Crystals that contain tantalum, volume per atom and density

Values for volume per atom and density of 18 crystals that contain tantalum come from PBE calculations run in VASP 6.6.1. The mean atomic mass column is taken from the formula, not calculated.

| crystal | structure | volume per atom (Å³) | density (g/cm³) | mean atomic mass (u) |
|---|---|---|---|---|
| LuTa2 | P6/mmm | 21.69 | 13.70 | 179.0 |
| Ta9Al | C2/m | 18.04 | 15.24 | 165.6 |
| TaBeBi3 | cubic perovskite | 25.20 | 10.77 | 163.4 |
| Ta3Br | Cu3Au type | 18.78 | 13.77 | 155.7 |
| Hf3Ta2F | R-3m | 18.81 | 13.48 | 152.7 |
| ZrTa | Fd-3m | 20.05 | 11.27 | 136.1 |
| ScTa2 | P6/mmm | 19.88 | 11.33 | 135.6 |
| TaAs | P1 | 18.64 | 11.40 | 127.9 |
| TaW2Ge3 | P6/mmm | 17.62 | 12.04 | 127.8 |
| Ta2H | F-43m | 18.72 | 10.73 | 121.0 |
| Zr2Ta3O2 | P4/mmm | 16.88 | 10.64 | 108.2 |
| Ta4H3 | P-4m2 | 12.75 | 13.53 | 103.8 |
| TaF | P4/mmm | 13.94 | 11.91 | 100.0 |
| Ta2NbO3 | R-3m | 14.87 | 9.36 | 83.8 |
| TaSi2 | C2 | 14.66 | 8.95 | 79.0 |
| TaSi3 | I4/mmm | 14.72 | 7.48 | 66.3 |
| TaMnN2 | P-4m2 | 12.79 | 8.57 | 66.0 |
| TaAl3N4 | P1 | 9.41 | 7.01 | 39.7 |

The largest volume per atom belongs to TaBeBi3 (25.20 Å³) and the smallest to TaAl3N4 (9.41 Å³). The volume per atom and the mean atomic mass tend to move together: larger volume per atom, higher mean atomic mass. ScTa2 and Ta9Al go against this: ScTa2 has the larger volume per atom (19.88 Å³ vs 18.04 Å³), yet its mean atomic mass is lower (135.6 u vs 165.6 u). Ta4H3 and TaSi3 go against the trend too. The volume per atom is larger for TaSi3 (14.72 Å³ against 12.75 Å³), but the mean atomic mass of TaSi3 is lower (66.3 u against 103.8 u).